For 15 crystals that contain tantalum we calculated the density of states near the Fermi level and maximum atomic spin moment with LDA, using SIESTA, and the results are collected in the table below. The crystal structures had been relaxed beforehand with PBEsol.

| crystal | DOS within 0.2 eV of the Fermi level (states/eV per atom) | max. spin moment of an atom (μB) |
|---|---|---|
| TaFePb2O6 (P4/mmm) | 0.3 | 3.034 |
| TaCo7 (P4/mmm) | 1.2 | 1.666 |
| TaCrN2 (Cm) | 0.7 | 1.539 |
| TaMn2Al (Heusler) | 0.8 | 1.119 |
| Mg2TaFeO6 (Fm-3m) | 0.3 | 0.917 |
| Ba2TaRuO6 (P4/mmm) | 0.4 | 0.580 |
| TaCo6SiGe (P-6) | 1.2 | 0.292 |
| Ti2Ta2Co5Ni (P4mm) | 1.3 | 0.011 |
| Ta4Co4NiRu (P4/mmm) | 1.2 | 0.001 |
| Ti2Ta2NiRu5 (P4mm) | 0.8 | 0.001 |
| Ti3Ta3C4 (P3m1) | 0.7 | 0.000 |
| TiTaO4 (Cmmm) | 0.6 | 0.000 |
| TiTaCoRu (P4mm) | 1.1 | 0.000 |
| TiTaAl3Co (Amm2) | 0.8 | 0.000 |
| Ti2Ta3N5 (P-6m2) | 0.5 | 0.000 |

The maximum atomic spin moment does not follow the density of states near the Fermi level in any evident way here.